Electron affinity, ionisation energy and band gap for a set of films that contain oxygen

Given: the electron affinity, ionisation energy and band gap of 6 films that contain oxygen, as calculated with r2SCAN in VASP. The geometries come from an earlier relaxation with another method, PBE.

| crystal | crystal structure | film | electron affinity (eV) | ionisation energy (eV) | band gap (eV) |
|---|---|---|---|---|---|
| SiGeO4(010) | P2_1/c | 8.7 Å | 5.45 | 8.88 | 3.4 |
| TiVO4(010) | Cmmm | 6.6 Å | 5.36 | 5.75 | 0.4 |
| SiO2(001) | P4_12_12 | 8.9 Å | 4.30 | 8.45 | 4.1 |
| AlGa2InO6(100) | – | 12 Å, In at the surface | 4.08 | 6.91 | 2.8 |
| PbSbAsO6(11-20) | P312 | 5.2 Å | 3.85 | 7.07 | 3.2 |
| HfSiO4(110) | I4_1/amd | 7.0 Å | 3.49 | 8.22 | 4.7 |

The largest band gap belongs to HfSiO4(110), at 4.7 eV, and the smallest band gap to TiVO4(010), at 0.4 eV. Crystals with a higher ionisation energy mostly have a larger band gap. The tendency does not hold for SiGeO4(010) against HfSiO4(110). With an ionisation energy of 8.88 eV against 8.22 eV, SiGeO4(010) still has a band gap of 3.4 eV, which is smaller than the 4.7 eV of HfSiO4(110). Averaged over the 3 crystals that contain silicon, the band gap is 4.1 eV, against 2.1 eV for the others.